**Comparing maximum shift of a host atom, defect formation energy and outward shift of the neighbours across point defects in crystals that contain aluminium**

The table gives calculated maximum shift of a host atom, defect formation energy and outward shift of the neighbours for 12 point defects in crystals that contain aluminium. The calculations were done in UPET at the PET-OMat-S level.

```
crystal       crystal structure                                                       defect  max. shift of a host atom (Å)  defect formation energy (eV)  mean outward shift of neighbours (Å)
Al5InP6                    C222            In-on-P antisite (next to 4 Al), cell of 24 atoms                          0.246                           3.8                                 0.239
Al2AsP                      R3m                   Al vacancy (next to 4 P), cell of 31 atoms                          0.908                           3.7                                 0.272
Al3GaAs3P                    Pm                           Al-on-P antisite, cell of 32 atoms                          0.169                           3.5                                 0.140
Al4GaAs4P                   R3m                           Ga-on-P antisite, cell of 40 atoms                          0.135                           3.1                                 0.116
Al3SbAs2                   Imm2                                 Sb vacancy, cell of 29 atoms                          0.659                           2.8                                -0.125
Al4As3P                    Pmm2            P-on-Al antisite (next to 4 As), cell of 32 atoms                          0.051                           2.6                                 0.044
AlGaNi2                 Heusler                          Al-on-Ni antisite, cell of 32 atoms                          0.117                           1.5                                 0.105
AlGaIn2N4                  P3m1                          In-on-Ga antisite, cell of 32 atoms                          0.137                           1.1                                 0.134
Al2Ga3InP3N3               P31m          P vacancy (next to 1 Al and 3 Ga), cell of 35 atoms                          0.443                           1.1                                -0.094
Al8Cu3Pt                   C222  Al vacancy (next to 11 Al, 2 Cu and 2 Pt), cell of 35 atoms                          0.276                           1.0                                -0.005
Ti2Al2RhRu3               I-4m2                          Ru-on-Rh antisite, cell of 32 atoms                          0.034                           0.8                                -0.018
GaAlP2                    P-4m2                          Al-on-Ga antisite, cell of 32 atoms                          0.006                          -0.4                                -0.006
```

- The defect formation energy ranges from -0.4 eV for the Al-on-Ga antisite in GaAlP2 up to 3.8 eV for the In-on-P antisite in Al5InP6.
- In general, the defect formation energy and the outward shift of the neighbours go up together, although not in every case.
- This does not hold for the Sb vacancy in Al3SbAs2 and the Al vacancy in Al8Cu3Pt, though: the defect formation energy of the Sb vacancy in Al3SbAs2 is higher (2.8 eV compared with 1.0 eV), yet its outward shift of the neighbours is smaller than that of the Al vacancy in Al8Cu3Pt (-0.125 Å compared with -0.005 Å).

For these neutral defects, the energies assume that atoms are exchanged with the pure elements.